### Table of density and mean nearest-neighbour distance for crystals of space group P2/m

The density and mean nearest-neighbour distance of 16 crystals of space group P2/m follow. They were calculated with GPAW, using PBEsol. The mean atomic mass is not a calculated result. It follows from the formula.

```
crystal     density (g/cm³)  mean nearest-neighbour distance (Å)  mean atomic mass (u)
Ta5V                   15.6                               2.7625                 159.3
CuAu3Bi4               12.8                               2.7972                 186.3
CuAgRu2                11.3                               2.6488                  93.4
NbW3Si8                 8.8                               2.6197                  72.4
VW3Si8                  8.7                               2.5658                  68.9
ScNb3                   7.3                               2.8106                  80.9
Cd8Se5S3                6.8                               2.7487                  86.9
SnPbPBr                 6.6                               2.9048                 109.2
Cd3SeS2                 6.5                               2.7090                  80.1
Sn4Te2SeS               6.3                               2.9716                 105.1
ScAl2InN4               5.6                               2.1096                  33.7
Ge5C                    5.5                               2.1784                  62.5
Sn6SeS5                 5.5                               2.8718                  79.3
NbCrAs2Cl2              5.3                               2.4321                  60.9
YScAl2N4                4.8                               2.1422                  30.5
MgAlSi4                 2.5                               2.4984                  27.3
```

In most cases a larger mean nearest-neighbour distance goes with a higher mean atomic mass. This is a tendency, not a law. Compare Sn6SeS5 and CuAgRu2. The mean nearest-neighbour distance of Sn6SeS5 is larger: 2.8718 Å against 2.6488 Å. But its mean atomic mass is lower: 79.3 u against 93.4 u.

The largest mean nearest-neighbour distance belongs to Sn4Te2SeS, at 2.9716 Å. The smallest mean nearest-neighbour distance belongs to ScAl2InN4, at 2.1096 Å. A close mean nearest-neighbour distance does not imply a close mean atomic mass. For CuAu3Bi4 the values are 2.7972 Å and 186.3 u. For ScNb3 they are 2.8106 Å and 80.9 u.